Listed below are 10 crystals of space group R3m that contain tellurium with their density of states near the Fermi level and lattice parameter a. All values were calculated with rev-vdW-DF2 in VASP.

<table>
<tr><th>crystal</th><th>DOS within 0.2 eV of the Fermi level (states/eV per atom)</th><th>a (Å)</th></tr>
<tr><td>HgTe2C</td><td>0.5</td><td>3.644</td></tr>
<tr><td>CdSiTe2Se</td><td>0.4</td><td>3.831</td></tr>
<tr><td>GaGe2BiTe5</td><td>0.3</td><td>4.191</td></tr>
<tr><td>In2Ge2Te4S</td><td>0.3</td><td>4.165</td></tr>
<tr><td>BeSnTeC</td><td>0.6</td><td>3.192</td></tr>
<tr><td>ReMoTe4</td><td>0.7</td><td>3.613</td></tr>
<tr><td>ZnSnTeSe</td><td>0.1</td><td>4.121</td></tr>
<tr><td>V2TeSe2</td><td>1.2</td><td>3.601</td></tr>
<tr><td>SnBiSbTe4</td><td>0.3</td><td>4.404</td></tr>
<tr><td>ScInGeTe4</td><td>0.3</td><td>4.159</td></tr>
</table>

A tendency can be seen for the lattice parameter a to be smaller where the density of states near the Fermi level is higher. An exception is seen with GaGe2BiTe5 and ZnSnTeSe: GaGe2BiTe5 has the higher density of states near the Fermi level (0.3 states/eV per atom against 0.1 states/eV per atom), yet its lattice parameter a (4.191 Å) is larger than that of ZnSnTeSe (4.121 Å). The density of states near the Fermi level ranges from 0.1 states/eV per atom for ZnSnTeSe to 1.2 states/eV per atom for V2TeSe2.